This table contains calculated density of states near the Fermi level and density for 14 crystals that contain chromium. Method: LDA. Code: the unnamed code. LDA usually gives volumes slightly smaller than measured, and so densities slightly too high.

| crystal | DOS within 0.2 eV of the Fermi level (states/eV per atom) | density (g/cm³) |
|---|---|---|
| Nb8Cr (I4/mmm) | 1.32 | 8.922 |
| Ta8Cr (I4/mmm) | 1.21 | 16.727 |
| Mn3Cr3Ir2 (P-6m2) | 1.18 | 12.866 |
| CrPt3 (Cu3Au type) | 1.13 | 18.795 |
| Cr3Co3Ir2 (P-6m2) | 1.01 | 13.350 |
| Cr3Fe3Ir2 (P-6m2) | 1.00 | 13.147 |
| ZnCr6GeC2 (P4/mmm) | 1.00 | 7.327 |
| Mn2CrGaN (P4/mmm) | 0.95 | 7.988 |
| Cr3Ge (P6_3/mmc) | 0.92 | 8.244 |
| CrN (rock salt) | 0.84 | 6.900 |
| CrB (Cmcm) | 0.65 | 6.564 |
| Ti4VCrC4 (C2/m) | 0.57 | 5.352 |
| Cr2SeO (P-4m2) | 0.57 | 5.621 |
| CrB4 (Immm) | 0.10 | 4.444 |

Crystals with a higher density of states near the Fermi level tend to have a higher density. The trend does not hold for Nb8Cr relative to CrPt3: density of states near the Fermi level 1.32 states/eV per atom against 1.13 states/eV per atom, density 8.922 g/cm³ against 18.795 g/cm³. The crystal with the higher density of states near the Fermi level thus has the lower density. Similar density of states near the Fermi level does not imply similar density: Cr3Co3Ir2 and ZnCr6GeC2 have values of density of states near the Fermi level of 1.01 states/eV per atom and 1.00 states/eV per atom, yet values of density of 13.350 g/cm³ and 7.327 g/cm³.